## Calculated mean nearest-neighbour distance and formation energy of crystals that contain platinum

Listed below are the mean nearest-neighbour distance and formation energy of 20 crystals that contain platinum, as obtained from calculations at the MACE-MPA-0 level with MACE. It should be added that the mean atomic mass follows from the formula alone and is not an outcome of the calculations.

```
crystal        structure  mean nearest-neighbour distance (Å)  mean atomic mass (u)  formation energy (eV/atom)
Al3PtIr             P3m1                                 2.51                 93.65                       -0.92
Pd5Pt3Ge8             Pm                                 2.52                106.15                       -0.47
Nb3PtSi4              Pm                                 2.48                 73.27                       -0.44
CoPt2Si6           P-3m1                                 2.38                 68.62                       -0.43
PtIrMo6             Pm-3                                 2.55                120.38                       -0.12
Al3NiPtRh           Amm2                                 2.55                 72.94                       -0.89
Pd3Pt2              C2/m                                 2.79                141.88                       -0.03
Al3Pd2Pt2Ge           P1                                 2.59                 94.57                       -0.84
NiPt                  P2                                 2.62                126.89                       -0.06
Pd2Pt          CdI2 type                                 2.79                135.97                       -0.02
AlAuPt10P2          Pmmm                                 2.52                159.76                       -0.41
Mn2Fe2CoNiPt2       C2/m                                 2.62                 91.17                       -0.07
Co4PdPt2Ir          P2/m                                 2.63                115.57                        0.03
Pt2SiGe           P4/mmm                                 2.65                122.72                       -0.25
MnNi4Pd2Pt          Pmmm                                 2.61                 87.20                       -0.07
Pt3SnPbTeS           R3m                                 2.52                152.97                       -0.28
Pt2W3Si4            C2/m                                 2.57                117.11                       -0.18
Ni3PtGe4              Pm                                 2.40                 82.71                       -0.34
Cu2AgPt            I-4m2                                 2.70                107.51                       -0.01
Mn2GaPt             Pmmm                                 2.69                 93.67                       -0.30
```

Crystals with a higher formation energy tend to have a larger mean nearest-neighbour distance as well, although the trend is not without exceptions. One departure from the trend concerns Ni3PtGe4 and Al3NiPtRh. With -0.34 eV/atom against -0.89 eV/atom, Ni3PtGe4 has the higher formation energy, but its mean nearest-neighbour distance (2.40 Å) is smaller than that of Al3NiPtRh (2.55 Å).